# Summary: net spin moments per atom of crystals of space group C222

I calculated the net spin moments per atom of 8 crystals of space group C222 with PBE, using CP2K 2026.2, and the values are collected below. The mean atomic mass is taken from the formula and is not an output of the calculations.

```
crystal    mean atomic mass (u)  net moment per atom (μB)
Ti3NbO8                      30                      0.05
Ti2NbO6                      32                      0.11
HfTi2NbO8                    41                      0.06
TaNbV2O8                     42                      0.32
TaNbCr2O8                    42                      0.50
HfTiNb2O8                    45                      0.10
Mn2SeS                       55                      0.00
TiCr2Ge6                     65                      0.28
```

I find no clear link between the net spin moment per atom and the mean atomic mass in this set. TaNbCr2O8 has the largest net spin moment per atom in the table (0.50 μB), and Mn2SeS has the smallest net spin moment per atom (0.00 μB).